## Calculated maximum shift of a host atom and outward shift of the neighbours for arsenic vacancies

We calculated the maximum shift of a host atom and outward shift of the neighbours of 18 arsenic vacancies with PBE in GPAW. The table gives the values.

```
crystal,crystal structure,defect,max. shift of a host atom (Å),mean outward shift of neighbours (Å)
AlAs,wurtzite,"As vacancy, cell of 47 atoms",0.322,-0.26
As4P3Br3,–,"As vacancy (next to 1 As and 4 Br), sheet, cell of 29 atoms",0.623,0.01
GaB2As3,Imm2,"As vacancy (3-fold site), cell of 29 atoms",2.556,0.05
Li2Mg3As2S,P4/mmm,"As vacancy, cell of 31 atoms",0.421,0.17
GaAlAs2,R3m,"As vacancy (next to 3 Al and 1 Ga), cell of 27 atoms",0.407,-0.23
Al2AsP,P-4m2,"As vacancy, cell of 31 atoms",0.370,-0.27
Ga5SbAs4,Cm,"As vacancy (site 4 of 4), cell of 29 atoms",0.893,-0.22
Li4ZnCd3As4,P-43m,"As vacancy, cell of 23 atoms",0.409,-0.03
AlGa2As3,Imm2,"As vacancy (next to 1 Al and 3 Ga), cell of 29 atoms",0.586,-0.19
LiBeAs,P4/nmm,"As vacancy, cell of 47 atoms",0.179,-0.09
LiCrAsBr,P3m1,"As vacancy, cell of 35 atoms",0.265,0.22
AlGaInAs3,Cm,"As vacancy (site 1 of 6), cell of 23 atoms",0.814,-0.09
In2AsP,R3m,"As vacancy (site 1 of 2), cell of 31 atoms",0.214,-0.18
GeAs,I4mm,"As vacancy, cell of 31 atoms",0.608,-0.09
Ga4SbAs3,R3m,"As vacancy (site 2 of 3), cell of 31 atoms",0.610,-0.16
K2CuAs,Cmcm,"As vacancy, cell of 31 atoms",0.322,-0.05
AlBAs2,P-4m2,"As vacancy, cell of 31 atoms",0.503,0.00
Ga2InAs3,P3m1,"As vacancy (next to 1 Ga and 3 In), cell of 23 atoms",0.376,-0.19
```

Comparing the maximum shift of a host atom with the outward shift of the neighbours gave no clear pattern for the crystals in the table. The maximum shift of a host atom ranged from 0.179 Å for the As vacancy in LiBeAs to 2.556 Å for the As vacancy in GaB2As3, so these two crystals had the smallest and the largest maximum shift of a host atom in the set.